**Calculated lattice parameter c and basal-plane Drude plasma energy of crystals of space group P6_3mc**

For 8 crystals of space group P6_3mc, the table gives the lattice parameter c and basal-plane Drude plasma energy as PBEsol calculations in VASP yield them.

```
crystal  c (Å)  basal-plane Drude plasma energy (eV)
YAgSn    7.294                                  2.32
LuAuGe   7.026                                  1.89
ScAuGe   6.785                                  1.68
MgAuSn   7.737                                  6.29
LiZnGe   6.092                                  5.12
TaNiGe   5.882                                  1.50
LuAuSn   7.243                                  2.44
NbNiGe   5.902                                  1.46
```

NbNiGe has the lowest basal-plane Drude plasma energy of the set and MgAuSn the highest, with 1.46 eV and 6.29 eV. On the whole, the basal-plane Drude plasma energy grows with the lattice parameter c: where the lattice parameter c is larger, the basal-plane Drude plasma energy is mostly higher too. One exception involves YAgSn and LiZnGe. Although YAgSn has the larger lattice parameter c, with 7.294 Å against 6.092 Å, its basal-plane Drude plasma energy of 2.32 eV is lower than that of LiZnGe, 5.12 eV.